Films that contain gallium: calculated band gap and electron affinity

This table collects PBE results for the band gap and electron affinity of 13 films that contain gallium. I performed the calculations with GPAW.

```
crystal	crystal structure	film	band gap (eV)	electron affinity (eV)
GaIn5As6(010)	Cm	6.5 Å	0.6	4.305
Ga5Sb4As(100)	Imm2	8.7 Å	0.6	3.986
GaBAs2(11-20)	R3m	7.5 Å	0.7	4.341
Ga3Sb2As(11-20)	P3m1	8.6 Å	0.7	3.978
Ga2SiTe(11-20)	P3m1	8.3 Å	0.9	3.985
LiGaAsI(11-20)	R3m	10.4 Å	1.0	3.964
AlGaSbAs(010)	Cm	8.4 Å	1.1	3.743
GaAuTeS(11-20)	R3m	8.5 Å	1.1	4.153
GaInAsP(11-20)	R3m	8.3 Å	1.3	3.769
GaIn2As2P(100)	Imm2	4.2 Å	1.7	3.435
Al4GaAs5(100)	Imm2	4.1 Å	1.9	3.643
ScAl2GaN4(010)	Cm	8.1 Å	2.2	2.789
CsGaS2(100)	C2/c	10.7 Å	2.5	2.476
```

I observe a tendency for the electron affinity to decrease as the band gap increases, with some exceptions. An exception: GaAuTeS(11-20) has a larger band gap than Ga3Sb2As(11-20) (1.1 eV against 0.7 eV), yet its electron affinity of 4.153 eV is larger than the 3.978 eV of Ga3Sb2As(11-20).

Among the crystals, 9 contain arsenic. Their mean electron affinity is 3.907 eV, compared with 3.351 eV for the others. In terms of electron affinity, GaBAs2(11-20) (4.341 eV) and CsGaS2(100) (2.476 eV) mark the two ends of the set.